Computed values of in-plane Young's modulus, effective electron mass and mean nearest-neighbour distance for single layers

This table presents the in-plane Young's modulus, effective electron mass and mean nearest-neighbour distance of 10 single layers. The values were computed with r2SCAN using GPAW 26.7.0.

| crystal | in-plane Young's modulus (N/m) | electron mass (mₑ) | mean nearest-neighbour distance (Å) |
|---|---|---|---|
| ZnSnS2 | 64.54 | 0.554 | 2.421 |
| Al2SeS | 81.53 | 0.528 | 2.385 |
| MoSeS | 119.83 | 0.493 | 2.451 |
| Al2TeS | 72.65 | 0.464 | 2.495 |
| InBr | 11.08 | 0.310 | 2.955 |
| GaInS2 | 71.18 | 0.228 | 2.438 |
| Ga2TeSe | 69.01 | 0.170 | 2.504 |
| GaSe | 77.34 | 0.168 | 2.453 |
| Bi2S3 | 73.14 | 0.163 | 2.782 |
| GeBi2Te4 | 85.94 | 0.109 | 3.018 |

- A larger effective electron mass is usually accompanied by a smaller mean nearest-neighbour distance in this table.
- Not every crystal fits. InBr has a larger effective electron mass than GaSe (0.310 mₑ against 0.168 mₑ), but a larger mean nearest-neighbour distance (2.955 Å against 2.453 Å).
- The effective electron mass ranges from 0.109 mₑ for GeBi2Te4 to 0.554 mₑ for ZnSnS2.